### Films with (100) faces: calculated surface energy, mean nearest-neighbour distance and ionisation energy

The table below lists the surface energy, mean nearest-neighbour distance and ionisation energy of 9 films with (100) faces, calculated with PBEsol in the unnamed plane-wave code.

```
crystal         crystal structure    film  surface energy (J/m²)  mean nearest-neighbour distance (Å)  ionisation energy (eV)
SiO2(100)                P4_12_12   7.5 Å                    0.5                                 1.62                   8.018
ZrHf3O8(100)                 Cmmm   6.8 Å                    0.9                                 1.99                   7.468
PbClF(100)                 P4/nmm   6.1 Å                    0.4                                 2.58                   6.255
GaAlN2(100)                 P-4m2   7.9 Å                    2.2                                 1.87                   5.590
GaInTe5(100)                  I-4  11.9 Å                    0.2                                 2.69                   5.350
Y2O3(100)                    C2/m  11.3 Å                    1.2                                 2.21                   5.196
Al3BiAs2(100)               I-4m2  10.4 Å                    0.6                                 2.50                   4.572
CdSn4Se5(100)                I4/m  18.6 Å                    0.4                                 2.79                   4.172
CeYAg2Se4(100)               C2/m  12.3 Å                    0.2                                 2.70                   3.818
```

Crystals with a larger mean nearest-neighbour distance tend to have a lower ionisation energy. One counterexample is PbClF(100), whose mean nearest-neighbour distance of 2.58 Å is larger than that of Y2O3(100) (2.21 Å). Its ionisation energy of 6.255 eV is nevertheless higher than the 5.196 eV found for Y2O3(100). Among these crystals, SiO2(100) has the highest ionisation energy, at 8.018 eV, and CeYAg2Se4(100) the lowest, at 3.818 eV.